The table below gives the calculated band gaps of 10 crystals of two elements, obtained with PBEsol+D3 in GPAW. All structures were relaxed with PBE before these calculations. The mean atomic mass is not a calculated result but follows from the formula.

<table>
<tr><th>crystal</th><th>structure</th><th>mean atomic mass (u)</th><th>band gap (eV)</th></tr>
<tr><td>BiSb</td><td>P2/m</td><td>165</td><td>0.00</td></tr>
<tr><td>GePb</td><td>zinc blende</td><td>140</td><td>0.00</td></tr>
<tr><td>AgI</td><td>zinc blende</td><td>117</td><td>1.20</td></tr>
<tr><td>BaS2</td><td>Cmmm</td><td>67</td><td>1.08</td></tr>
<tr><td>LiAg</td><td>I4_1/amd</td><td>57</td><td>0.00</td></tr>
<tr><td>KS</td><td>P-62m</td><td>36</td><td>1.36</td></tr>
<tr><td>MgS</td><td>P6_3mc</td><td>28</td><td>3.22</td></tr>
<tr><td>MgO</td><td>wurtzite</td><td>20</td><td>3.20</td></tr>
<tr><td>SiC</td><td>wurtzite</td><td>20</td><td>2.22</td></tr>
<tr><td>LiC</td><td>Immm</td><td>9</td><td>3.23</td></tr>
</table>

In most cases a crystal with a higher mean atomic mass has a smaller band gap. One exception is AgI, whose mean atomic mass of 117 u is higher than the 57 u of LiAg, whilst its band gap, 1.20 eV, is larger than 0.00 eV.